The density, mean nearest-neighbour distance and band gap of 13 crystals of space group P2/c that contain oxygen were calculated with PBEsol in VASP and are gathered in the table that follows. No calculation lies behind the mean atomic mass, which is determined by the composition given in the formula.

| crystal | density (g/cm³) | mean nearest-neighbour distance (Å) | band gap (eV) | mean atomic mass (u) |
|---|---|---|---|---|
| TaAlO4 | 7.477 | 1.901 | 3.62 | 45.3 |
| TaInO4 | 8.223 | 1.967 | 3.60 | 60.0 |
| GdTaO4 | 8.934 | 1.986 | 3.48 | 67.0 |
| TaGaO4 | 8.183 | 1.933 | 3.46 | 52.4 |
| K3SbO4 | 3.884 | 2.230 | 2.00 | 37.9 |
| Hf2N2O | 10.882 | 2.075 | 1.98 | 80.2 |
| GeSnO4 | 6.704 | 1.912 | 1.53 | 42.6 |
| VGaO4 | 5.300 | 1.812 | 1.50 | 30.8 |
| NaMnO2 | 4.293 | 2.013 | 1.26 | 27.5 |
| ZnTeO4 | 6.337 | 1.930 | 0.66 | 42.8 |
| InCuO | 6.298 | 1.980 | 0.00 | 64.8 |
| NbSnO4 | 6.200 | 1.980 | 0.00 | 45.9 |
| NbGeO4 | 6.085 | 1.912 | 0.00 | 38.3 |

Of the crystals in the table, Hf2N2O has the highest density, at 10.882 g/cm³, and K3SbO4 has the lowest, at 3.884 g/cm³. The density and the mean atomic mass move largely in step, and a higher mean atomic mass is found mostly among the crystals whose density is higher. Not every pair follows it, however. For TaAlO4 the density is 7.477 g/cm³ and for InCuO it is 6.298 g/cm³, so TaAlO4 has the higher density, but its mean atomic mass of 45.3 u is lower than the 64.8 u found for InCuO. The atoms of InCuO are heavier than those of TaAlO4, yet InCuO is less dense. The explanation is the volume per atom, which is 17.1 Å³ for InCuO and only 10.1 Å³ for TaAlO4.